# Calculated values of densities for crystals of two elements

The following table contains calculated densities for 7 crystals of two elements. The calculations were done with PBEsol+D3 in VASP. Unlike the other columns, the mean atomic mass was not calculated but obtained from the formula.

```
crystal    structure  density (g/cm³)  mean atomic mass (u)
ScAl3     Cu3Au type             3.17                  31.5
TiSi2           Fddd             4.29                  34.7
InAs     zinc blende             5.69                  94.9
YSb        rock salt             6.20                 105.3
Ni2Si       P6_3/mmc             7.79                  48.5
PbTe       rock salt             8.48                 167.4
PbSe       rock salt             8.52                 143.1
```

Of the crystals in the table, PbSe has the highest density (8.52 g/cm³) and ScAl3 the lowest (3.17 g/cm³). The density and the mean atomic mass mostly rise together in this table: a higher density usually goes with a higher mean atomic mass. This does not hold for Ni2Si and InAs. Although the density of Ni2Si is higher (7.79 g/cm³ compared with 5.69 g/cm³), its mean atomic mass of 48.5 u is lower than the 94.9 u of InAs. Although the atoms of InAs are heavier on average, it is the less dense of the two because they take up more room: 27.7 Å³ per atom against 10.3 Å³ for Ni2Si.